Calculated values of minimum direct gap, mean nearest-neighbour distance, surface energy and electron affinity for films with (100) faces

In the table that follows, 9 films with (100) faces are listed together with their minimum direct gap, mean nearest-neighbour distance, surface energy and electron affinity. These values were not measured but calculated, with PBEsol in VASP.

<table>
<tr><th>crystal</th><th>crystal structure</th><th>film</th><th>minimum direct gap (eV)</th><th>mean nearest-neighbour distance (Å)</th><th>surface energy (J/m²)</th><th>electron affinity (eV)</th></tr>
<tr><td>Ba2CaB2O6(100)</td><td>C2/m</td><td>12.6 Å</td><td>3.133</td><td>1.72</td><td>0.87</td><td>0.9</td></tr>
<tr><td>ScGaO3(100)</td><td>C2/m</td><td>6.3 Å</td><td>3.648</td><td>1.88</td><td>0.57</td><td>3.0</td></tr>
<tr><td>HfO2(100)</td><td>Pca2_1</td><td>10.4 Å</td><td>4.117</td><td>1.99</td><td>1.60</td><td>3.1</td></tr>
<tr><td>Sc2AlN3(100)</td><td>C2/m</td><td>9.2 Å</td><td>1.119</td><td>2.04</td><td>3.01</td><td>3.3</td></tr>
<tr><td>GaAlAs2(100)</td><td>Pmn2_1</td><td>4.0 Å</td><td>1.712</td><td>2.40</td><td>0.62</td><td>3.8</td></tr>
<tr><td>Ga2InAs2P(100)</td><td>Imm2</td><td>6.1 Å</td><td>0.815</td><td>2.44</td><td>0.71</td><td>4.8</td></tr>
<tr><td>Ag2Se(100)</td><td>Cmcm</td><td>4.6 Å</td><td>1.906</td><td>2.48</td><td>0.36</td><td>3.7</td></tr>
<tr><td>Mg2SeS(100)</td><td>Pmmn</td><td>9.4 Å</td><td>1.075</td><td>2.54</td><td>0.94</td><td>3.8</td></tr>
<tr><td>Hg5TeSe2S2(100)</td><td>Imm2</td><td>8.7 Å</td><td>0.417</td><td>2.57</td><td>0.19</td><td>4.7</td></tr>
</table>

In most cases, a crystal with a larger minimum direct gap than another had a smaller electron affinity. This did not hold for HfO2(100) and Ba2CaB2O6(100). The minimum direct gap of HfO2(100) was larger (4.117 eV against 3.133 eV), while its electron affinity was larger (3.1 eV against 0.9 eV). Splitting the table into the 3 crystals that contain oxygen and the rest gave mean values of the minimum direct gap of 3.633 eV and 1.174 eV, respectively.